Table of minimum direct gaps for crystals that contain arsenic

Calculations with PBE+D3(BJ) in GPAW 26.7.0 gave the minimum direct gaps listed here for 8 crystals that contain arsenic. The crystal structures were relaxed beforehand with PBEsol. The mean atomic mass is not a calculated result but follows from the formula.

\begin{tabular}{lrr}
\hline
crystal & minimum direct gap (eV) & mean atomic mass (u) \\
\hline
GaIn3As2P2 (Amm2) & 0.2 & 78 \\
ZnGeAs2 (I-42d) & 0.2 & 72 \\
Ba4As2O (I4/mmm) & 0.6 & 102 \\
Ga3InAs2P2 (Pmm2) & 0.7 & 67 \\
Mg2AsI (R3m) & 0.8 & 63 \\
MgZnAsF (P3m1) & 1.1 & 46 \\
CaGa2As2 (P2\_1/c) & 1.2 & 66 \\
Al5AsP4 (I-4) & 1.9 & 33 \\
\hline
\end{tabular}

A larger minimum direct gap is, as a rule, accompanied by a lower mean atomic mass. The tendency does not hold for Ba4As2O and ZnGeAs2. Although the minimum direct gap of Ba4As2O, 0.6 eV, is larger than that of ZnGeAs2, 0.2 eV, its mean atomic mass of 102 u is higher than the 72 u of ZnGeAs2.